# Volume per atom and density of crystals that contain gallium

Below you'll find 10 crystals that contain gallium with their volume per atom and density. These are calculated values. The method was MACE-MPA-0, run in MACE. Unlike the other columns, the mean atomic mass is fixed by the formula.

| crystal | volume per atom (Å³) | density (g/cm³) | mean atomic mass (u) |
|---|---|---|---|
| AlGaSb4As6 (P3m1) | 31.02 | 4.609 | 86.1 |
| GaInCu2Se4 (Aem2) | 24.16 | 5.392 | 78.4 |
| Ga6SbAs3PN (Cm) | 21.80 | 5.139 | 67.5 |
| Ga4As3P (Pc) | 22.89 | 4.848 | 66.8 |
| Al3GaIn4P8 (P3m1) | 23.58 | 3.775 | 53.6 |
| AlGa2AsP2 (P3m1) | 21.69 | 3.869 | 50.5 |
| Ga3AlN4 (P-43m) | 11.42 | 5.309 | 36.5 |
| ScAlGa2N4 (Cmm2) | 9.93 | 5.592 | 33.4 |
| ScAlGa2N4 (Cm) | 9.96 | 5.570 | 33.4 |
| Mg3AlGaO6 (R3m) | 11.27 | 3.558 | 24.1 |

Crystals with a higher mean atomic mass mostly have a larger volume per atom as well. It is a tendency, not a strict rule. Ga6SbAs3PN and Al3GaIn4P8 go against this. Ga6SbAs3PN has the higher mean atomic mass, 67.5 u against 53.6 u. Yet its volume per atom is smaller, 21.80 Å³ against 23.58 Å³. The mean volume per atom is 24.35 Å³ for the 4 crystals that contain arsenic. It is 15.05 Å³ for all others. AlGaSb4As6 comes out with the largest volume per atom, 31.02 Å³. At the other end is ScAlGa2N4 (Cmm2), with 9.93 Å³.